The table lists the formation energy and lattice parameter b of 14 crystals of space group Pm that contain silicon, calculated with RPBE in SIESTA.

```
crystal      formation energy (eV/atom)   b (Å)
Mg3In3Si2                         0.088  4.3207
Mg3In3SiGe                        0.041  4.3839
Ni4Si3Ge                         -0.377  3.2737
Co2Pd2Si3Ge                      -0.414  3.2832
ZrVSiGe                          -0.435  3.7995
NiPtSi2                          -0.524  3.4914
Ti3NiSi4                         -0.525  3.8348
NiPdPt2Si4                       -0.530  3.5203
NiPd3Pt4Si8                      -0.536  3.5274
PdPtSi2                          -0.542  3.5489
Ti3PdSi4                         -0.555  3.6858
Ti3PtSi4                         -0.573  3.7390
ZrNb3Si4                         -0.632  3.7809
ZrHfSiGe                         -0.747  3.8967
```

The highest formation energy in the table belongs to Mg3In3Si2, at 0.088 eV/atom. The lowest formation energy belongs to ZrHfSiGe, at -0.747 eV/atom. The lattice parameter b and the formation energy show no clear relation in this table. Moving down the group in the series Ti3NiSi4 -0.525 eV/atom, Ti3PdSi4 -0.555 eV/atom, Ti3PtSi4 -0.573 eV/atom, the formation energy drops at each step.